Calculations with SevenNet-0 in SevenNet have now been completed for 10 crystals of space group P1 that contain oxygen, and the table presents the resulting lattice parameter a and Young's modulus.

| crystal | a (Å) | Young's modulus (GPa) |
|---|---|---|
| ScGa2InO6 | 6.490 | 92.6 |
| K2Li8TaNbO10 | 5.850 | 96.5 |
| BaSr3In4O10 | 5.960 | 107.8 |
| TiSiGe2N4O2 | 5.200 | 124.5 |
| YInSiGeO7 | 4.862 | 126.4 |
| Sc2AlGa4InO12 | 6.396 | 132.5 |
| YScSiGeO7 | 4.837 | 134.4 |
| ScAlGa6O12 | 6.205 | 135.1 |
| SiGe3N4O2 | 5.113 | 145.3 |
| La3Y3TaNbO14 | 6.589 | 161.5 |

A comparison of Young's modulus and lattice parameter a across the table reveals no clear trend. Taking separately the 4 crystals that contain germanium, one obtains a mean lattice parameter a of 5.003 Å. The other crystals give a mean of 6.248 Å. For YScSiGeO7 and ScAlGa6O12, the Young's moduli agree closely, at 134.4 GPa and 135.1 GPa, whereas the lattice parameters a, 4.837 Å and 6.205 Å, are clearly distinct. The lattice parameter a ranges from 4.837 Å for YScSiGeO7 to 6.589 Å for La3Y3TaNbO14.